The following table gives volume per atom, Poisson's ratio, Debye temperature and Young's modulus for 13 crystals of space group I4_1/amd. Each value is a calculated one. The method is MACE-MPA-0, and the program is MACE 0.3.16.

| crystal | volume per atom (Å³) | Poisson's ratio | elastic Debye temperature (K) | Young's modulus (GPa) |
|---|---|---|---|---|
| AuO2 | 14.5 | 0.4410 | 171.1 | 38 |
| TiV | 14.9 | 0.4230 | 237.3 | 47 |
| ZrO2 | 15.0 | 0.4102 | 346.8 | 82 |
| TaAlO4 | 11.0 | 0.3634 | 485.5 | 194 |
| NbBS4 | 17.8 | 0.3401 | 396.6 | 93 |
| ThSiO4 | 13.8 | 0.3279 | 426.1 | 162 |
| ZnAu2O4 | 14.7 | 0.3271 | 229.9 | 64 |
| Hf2VRh | 17.6 | 0.3174 | 275.4 | 147 |
| BaLi4N2 | 15.2 | 0.2932 | 357.5 | 55 |
| TaBO4 | 9.0 | 0.2542 | 704.3 | 387 |
| Al2CoRu | 12.7 | 0.2411 | 577.8 | 289 |
| WMoSi4 | 13.5 | 0.2233 | 670.0 | 461 |
| Sc2N | 15.8 | 0.2183 | 610.0 | 191 |

The Debye temperature and the Poisson's ratio tend to move in opposite directions. A higher Debye temperature usually goes with a lower Poisson's ratio. An exception is TaAlO4. Its Debye temperature of 485.5 K is higher than the 275.4 K of Hf2VRh. Its Poisson's ratio of 0.3634 is higher than the 0.3174 of Hf2VRh. ZrO2 likewise goes against the tendency when set beside ZnAu2O4. Its Debye temperature of 346.8 K exceeds the 229.9 K of ZnAu2O4. However, the Poisson's ratio of ZrO2 is higher: 0.4102, against 0.3271 for ZnAu2O4.